Below are 8 crystals of space group P-3m1 with their volume per atom and density. The values were calculated with PBEsol, using the unnamed plane-wave code.

```
crystal     volume per atom (Å³)  density (g/cm³)
NaLi3C2O6                  10.75            2.109
Al2AsP                     16.91            3.925
Sc2TiN3                    10.41            4.781
La2S3                      25.55            4.861
Sc2ZrN3                    11.35            5.443
La2Se3                     28.82            5.931
Ba3Ti2TaO9                 12.89            7.153
Sc2HfN3                    11.21            7.664
```

In this table the volume per atom and the density show no clear relation. For reference, the density in g/cm³ is 1.6605 times the mean atomic mass in u over the volume per atom in Å³. With one element replaced by the next down its group, the density rises throughout: Sc2TiN3 4.781 g/cm³, Sc2ZrN3 5.443 g/cm³, Sc2HfN3 7.664 g/cm³.